**Table of bulk modulus, density of states near the Fermi level and volume per atom: crystals that contain antimony**

I computed the bulk modulus, density of states near the Fermi level and volume per atom for 17 crystals that contain antimony with PBE, using CP2K, and collect the results in the following table. With PBE, volumes usually come out slightly larger than measured, which makes the densities slightly too low.

\begin{tabular}{lrrrr}
\hline
crystal & structure & bulk modulus (GPa) & DOS within 0.2 eV of the Fermi level (states/eV per atom) & volume per atom (Å³) \\
\hline
Sr2NbSbO6 & P4/mmm & 117 & 0.1 & 15.03 \\
Ru3Sb & Cu3Au type & 225 & 1.9 & 15.61 \\
AlGaSbN & Pmm2 & 73 & 0.3 & 19.06 \\
MnIrSb & half-Heusler & 126 & 0.6 & 19.41 \\
MnPtSb & half-Heusler & 104 & 0.3 & 20.61 \\
AlInSbN & Pmm2 & 68 & 0.3 & 21.41 \\
CdCuSb & half-Heusler & 67 & 0.3 & 22.02 \\
ScSb & rock salt & 66 & 0.2 & 25.60 \\
GaIn2Sb2N & P3m1 & 48 & 0.2 & 27.29 \\
LaPdBiSb & P4/nmm & 60 & 0.6 & 27.41 \\
AuSn2Sb & P-3m1 & 56 & 0.5 & 27.94 \\
LaAgBiSb & P4/nmm & 58 & 0.3 & 28.27 \\
GaInSbP & R3m & 51 & 0.2 & 28.64 \\
YSb & rock salt & 61 & 0.1 & 29.99 \\
SnSb & rock salt & 50 & 0.5 & 30.16 \\
GaInSbAs & R3m & 46 & 0.1 & 30.28 \\
LaSb & rock salt & 53 & 0.1 & 35.27 \\
\hline
\end{tabular}

Crystals with a higher bulk modulus mostly have a smaller volume per atom. Not every pair follows this. For YSb the bulk modulus is 61 GPa and for GaIn2Sb2N it is 48 GPa, so YSb has the higher bulk modulus, yet the volume per atom of YSb, 29.99 Å³, is larger than that of GaIn2Sb2N, 27.29 Å³.